For 15 crystals of space group Pmmm that contain oxygen, the table reports the net spin moments per atom, computed at the r2SCAN level in VASP. Before the present calculations, each structure was relaxed with PBEsol. Unlike the other columns, the mean atomic mass is obtained from the formula alone.

\begin{tabular}{lrr}
\hline
crystal & net moment per atom (μB) & mean atomic mass (u) \\
\hline
TiVO4 & 0.17 & 27.13 \\
TiV3O8 & 0.25 & 27.39 \\
TiNbV2O8 & 0.24 & 30.89 \\
SrCaTiMnO6 & 0.30 & 32.65 \\
SrMnCO2 & 0.00 & 37.31 \\
Sr2ScMnO5F & 0.31 & 37.41 \\
HfNbV2O8 & 0.25 & 41.77 \\
Sr2CaFeO4 & 0.49 & 41.89 \\
HfNb2VO8 & 0.25 & 45.27 \\
Nb2VWO8 & 0.25 & 45.72 \\
Ba2NbRuO6 & 0.12 & 56.46 \\
Hf3VO8 & 0.08 & 59.53 \\
MgFePb2O4 & 0.44 & 69.82 \\
CaFePb2O4 & 0.47 & 71.79 \\
CdFeTeO & 0.00 & 77.96 \\
\hline
\end{tabular}

The values of the net spin moment per atom and of the mean atomic mass appear unrelated across these crystals. The 3 crystals that contain calcium have a mean net spin moment per atom of 0.42 μB, compared with 0.20 μB for the others.